## Survey of gap between filled and empty levels and maximum atomic spin moment across point defects in crystals that contain niobium

The table lists 11 point defects in crystals that contain niobium with their gap between filled and empty levels and maximum atomic spin moment. All values were calculated with r2SCAN+rVV10 in the unnamed plane-wave code. The geometries were not relaxed with the same method. They had been relaxed with r2SCAN in advance.

| crystal | crystal structure | defect | gap between filled and empty levels (eV) | max. spin moment of an atom (μB) |
|---|---|---|---|---|
| Lu2TaNbO8 | P2 | Br-doped, cell of 24 atoms | 0.763 | 0.379 |
| Li4Nb3Mn3Te2O16 | Cm | Li vacancy (site 1 of 4), cell of 27 atoms | 0.785 | 4.057 |
| Y2TaNbO8 | C2 | Br-doped, cell of 24 atoms | 0.895 | 0.364 |
| LiNbO3 | R3c | Lu-doped, cell of 40 atoms | 0.635 | 0.735 |
| K2NbSbO6 | Pmm2 | Sb vacancy, cell of 39 atoms | 0.000 | 0.726 |
| LaYNb2O8 | C2 | 10% Zr | 0.026 | 0.238 |
| Ca2NbBiO6 | Amm2 | La-doped, cell of 40 atoms | 1.090 | 0.079 |
| Ta3NbN4O4 | Cm | Ti-doped, cell of 48 atoms | 0.000 | 0.210 |
| NbSbO4 | Pna2_1 | Nb interstitial, cell of 49 atoms | 0.599 | 0.278 |
| Nb2Cu3O8 | P-1 | F-doped, cell of 26 atoms | 0.000 | 0.669 |
| Nb2FePtSn2 | I-42d | Nb vacancy, cell of 23 atoms | 0.000 | 2.160 |

In this table, the gap between filled and empty levels and the maximum atomic spin moment show no clear relation.